Formation energy, effective hole mass and minimum direct gap across crystals of space group Pm

The rows hold 16 crystals of space group Pm. Their formation energy, effective hole mass and minimum direct gap are calculated values, obtained with PBE in SIESTA 5.4.2.

| crystal | formation energy (eV/atom) | hole mass (mₑ) | minimum direct gap (eV) |
|---|---|---|---|
| Zn3CdO4 | -1.38 | 0.30 | 0.4 |
| HfSiC2 | -0.16 | 0.48 | 0.5 |
| Zn3HgSeS3 | -0.72 | 0.30 | 0.8 |
| AlIn5P6 | -0.29 | 0.17 | 0.9 |
| Zn3CdTe3S | -0.45 | 0.25 | 0.9 |
| MgZn2CdTe4 | -0.49 | 0.23 | 1.3 |
| HgPb3SeS3 | -0.51 | 0.31 | 1.3 |
| Lu2AlGaIn2N6 | -0.75 | 0.66 | 1.3 |
| Y2AlGaIn2N6 | -0.73 | 0.70 | 1.3 |
| MgCd3SeS3 | -0.85 | 0.40 | 1.3 |
| Zn3GeTeSe2S | -0.45 | 0.56 | 1.4 |
| CaZn3O4 | -1.84 | 0.98 | 1.5 |
| ZnAl6SnN8 | -1.16 | 0.72 | 2.4 |
| LiAgCO3 | -1.32 | 1.13 | 2.4 |
| Ge2SeSO6 | -0.83 | 1.99 | 2.4 |
| Sr2SeSO6 | -1.98 | 2.72 | 3.5 |

The largest effective hole mass belongs to Sr2SeSO6 (2.72 mₑ), and the smallest effective hole mass to AlIn5P6 (0.17 mₑ). Where the effective hole mass is larger, the minimum direct gap is mostly larger too. HfSiC2 breaks the tendency. With 0.48 mₑ, its effective hole mass is larger than the 0.23 mₑ of MgZn2CdTe4. Its minimum direct gap of 0.5 eV is smaller than the 1.3 eV of MgZn2CdTe4. Averaged over the 5 crystals that contain oxygen, the effective hole mass is 1.42 mₑ. Over all other crystals it is 0.43 mₑ.